Young's modulus, density and bulk modulus for a set of crystals of four elements

For 10 crystals of four elements, the Young's modulus, density and bulk modulus were calculated with MACE-MPA-0, using MACE. The values are given in the table below.

| crystal | structure | Young's modulus (GPa) | density (g/cm³) | bulk modulus (GPa) |
|---|---|---|---|---|
| Ca4SbPO | Cmcm | 81.9 | 3.2 | 49.4 |
| Li2ZnSnS4 | Pmn2_1 | 49.6 | 3.1 | 39.6 |
| CoNiIr2Ru4 | Pmmn | 450.6 | 14.1 | 311.6 |
| NbV2BC2 | P3m1 | 424.5 | 6.3 | 297.2 |
| TiCu2AgMo | I4mm | 105.5 | 8.4 | 133.2 |
| Na2LiTlTe3 | P4/mmm | 22.1 | 4.3 | 23.7 |
| FeCoNiW | Cmme | 341.5 | 12.5 | 244.4 |
| Pt2Ir2SiGe3 | Pm | 180.3 | 13.3 | 180.2 |
| LuTaPb2O6 | R3 | 97.5 | 9.2 | 110.6 |
| ZrNb2VN4 | P3m1 | 396.7 | 7.5 | 292.0 |

The highest Young's modulus in the table is found for CoNiIr2Ru4 (450.6 GPa), the lowest for Na2LiTlTe3 (22.1 GPa). Sorting by Young's modulus and sorting by bulk modulus give the same sequence of crystals in every position.